The table lists transverse speed of sound and lattice parameter a for 14 crystals of space group Fm-3m, calculated with MACE-MPA-0+D3(BJ) in MACE.

| crystal | transverse speed of sound (km/s) | a (Å) |
|---|---|---|
| Ba2ZrPbO6 | 3.136 | 8.55 |
| BaSrZr2O6 | 4.001 | 8.41 |
| Ca6SiGeO2 | 3.982 | 9.43 |
| NaLiTa2O6 | 3.945 | 7.91 |
| Sr2TiSnO6 | 4.146 | 7.99 |
| SrMgTi2O6 | 4.759 | 7.74 |
| Rb2MnF6 | 1.766 | 8.62 |
| SrTi2PbO6 | 3.936 | 7.87 |
| SrTi2SnO6 | 4.316 | 7.84 |
| BaSrTi2O6 | 4.526 | 7.93 |
| Cs2GeI6 | 0.867 | 11.44 |
| Ba2ZrPdO6 | 3.274 | 8.26 |
| Ba2YbSbO6 | 2.748 | 8.49 |
| BaSrHf2O6 | 3.605 | 8.30 |

Transverse speed of sound ranges from 0.867 km/s for Cs2GeI6 to 4.759 km/s for SrMgTi2O6. As a rule, the transverse speed of sound is lower in crystals whose lattice parameter a is larger. Compare Ca6SiGeO2 and Ba2ZrPdO6: lattice parameter a is 9.43 Å and 8.26 Å, transverse speed of sound is 3.982 km/s and 3.274 km/s. So Ca6SiGeO2 has the larger lattice parameter a but the higher transverse speed of sound. Transverse speed of sound drops steadily along the series BaSrTi2O6 4.526 km/s, BaSrZr2O6 4.001 km/s, BaSrHf2O6 3.605 km/s.